For 7 films with (010) faces, we calculated the density of states near the Fermi level and work function. The calculations used r2SCAN+rVV10 and were carried out in the unnamed code. These calculations start from structures relaxed with PBE.

<table>
<tr><th>crystal</th><th>crystal structure</th><th>film</th><th>DOS within 0.2 eV of the Fermi level (states/eV per atom)</th><th>work function (eV)</th></tr>
<tr><td>NbSn2(010)</td><td>Fddd</td><td>9.9 Å</td><td>0.628</td><td>4.02</td></tr>
<tr><td>Fe2CoNi(010)</td><td>Cm</td><td>3.8 Å</td><td>0.773</td><td>4.12</td></tr>
<tr><td>Ni2SiGe(010)</td><td>Pmc2_1</td><td>11.5 Å</td><td>0.502</td><td>4.47</td></tr>
<tr><td>Fe3CoNiPd(010)</td><td>Amm2</td><td>3.7 Å</td><td>0.742</td><td>4.53</td></tr>
<tr><td>NiPtRu2(010)</td><td>C2/m</td><td>5.4 Å</td><td>1.739</td><td>4.86</td></tr>
<tr><td>Ni3RuN(010)</td><td>C2/m</td><td>5.9 Å</td><td>1.172</td><td>4.95</td></tr>
<tr><td>Pt3Te2Se4(010)</td><td>C2/m</td><td>5.8 Å</td><td>0.594</td><td>5.52</td></tr>
</table>

NiPtRu2(010) has the highest density of states near the Fermi level in the table. The lowest belongs to Ni2SiGe(010). There is no clear link between the work function and the density of states near the Fermi level in these crystals.